Crystals of three elements: bulk modulus and band gap

Here 8 crystals of three elements are set side by side by their bulk modulus and band gap. Every value was computed with AM05 using VASP.

| crystal | bulk modulus (GPa) | band gap (eV) |
|---|---|---|
| CsGeI3 (cubic perovskite) | 18.9 | 0.5 |
| AlGa2Sb3 (I-4m2) | 50.4 | 0.4 |
| AlAgTe2 (P3m1) | 55.4 | 0.0 |
| La2Be3P4 (P-6m2) | 68.3 | 0.0 |
| Zn2SO (P-4m2) | 100.0 | 0.6 |
| Zn2NiCu (Pmmm) | 150.8 | 0.0 |
| HfPN3 (Amm2) | 179.3 | 0.8 |
| Al2NiRu (P4/mmm) | 193.0 | 0.0 |

Knowing the bulk modulus of a crystal here says little about its band gap, as the two do not follow each other in any clear way.